Table of formation energy, lattice parameter a and density for crystals of space group Pmc2_1 that contain phosphorus

For this table I ran MACE with MACE-MPA-0 on 9 crystals of space group Pmc2_1 that contain phosphorus and took their formation energy, lattice parameter a and density from the output. The column with the mean atomic mass is taken from the formula, not from the calculations.

| crystal | formation energy (eV/atom) | a (Å) | density (g/cm³) | mean atomic mass (u) |
|---|---|---|---|---|
| Ga2AsP | −0.390 | 3.97 | 4.564 | 61.3 |
| AlGaAsP | −0.468 | 3.98 | 3.787 | 50.7 |
| InBPN | −0.108 | 3.53 | 4.901 | 42.7 |
| Al2AsP | −0.553 | 3.96 | 3.001 | 40.0 |
| GaAlP2 | −0.523 | 3.89 | 3.147 | 39.7 |
| AlGaPN | −0.606 | 3.52 | 3.809 | 35.4 |
| GaBPN | −0.242 | 3.24 | 4.321 | 31.4 |
| Al2PN | −0.921 | 3.44 | 2.755 | 24.7 |
| AlBPN | −0.573 | 3.36 | 2.866 | 20.7 |

I see a general trend: a higher mean atomic mass usually comes with a larger lattice parameter a. An exception I noticed is Ga2AsP: its mean atomic mass of 61.3 u is above the 50.7 u of AlGaAsP, but its lattice parameter a, 3.97 Å, is smaller than the 3.98 Å I get for AlGaAsP.